Using UPET and PET-OMat-S, we calculated the outward shift of the neighbours and maximum shift of a host atom of 11 point defects in crystals that contain oxygen, and the table that follows lists them for each crystal.

```
crystal   crystal structure                                                                 defect  mean outward shift of neighbours (Å)  max. shift of a host atom (Å)
MgZn3O4               P-43m                                    Mg-on-Zn antisite, cell of 32 atoms                                 -0.02                            0.0
ReWO6                P4/mmm                                     Re-on-W antisite, cell of 32 atoms                                 -0.02                            0.0
SrTiO3                  R3m                                           Sr vacancy, cell of 34 atoms                                  0.08                            0.1
CoPtO2                 R-3m                                    Pt-on-Co antisite, cell of 28 atoms                                  0.09                            0.1
MgO               rock salt                                           Mg vacancy, cell of 31 atoms                                  0.11                            0.1
ZnAlGaO4               Imma                                    Zn-on-Al antisite, cell of 28 atoms                                  0.12                            0.1
InCuO2                 R-3m                                    In-on-Cu antisite, cell of 28 atoms                                  0.15                            0.2
HfNiO3                  R-3                                           Ni vacancy, cell of 39 atoms                                  0.16                            0.2
MgZnO2               Pmn2_1  Zn vacancy, +0.8% biaxial strain in the (001) plane, cell of 31 atoms                                  0.21                            0.2
BiFeO3                  R3c                                           Fe vacancy, cell of 39 atoms                                  0.22                            0.4
ZrHfO4                 Cmmm                                           Zr vacancy, cell of 23 atoms                                  0.22                            0.6
```

If you plot the outward shift of the neighbours against the maximum shift of a host atom, most points follow a rising trend, so a larger maximum shift of a host atom usually means a larger outward shift of the neighbours.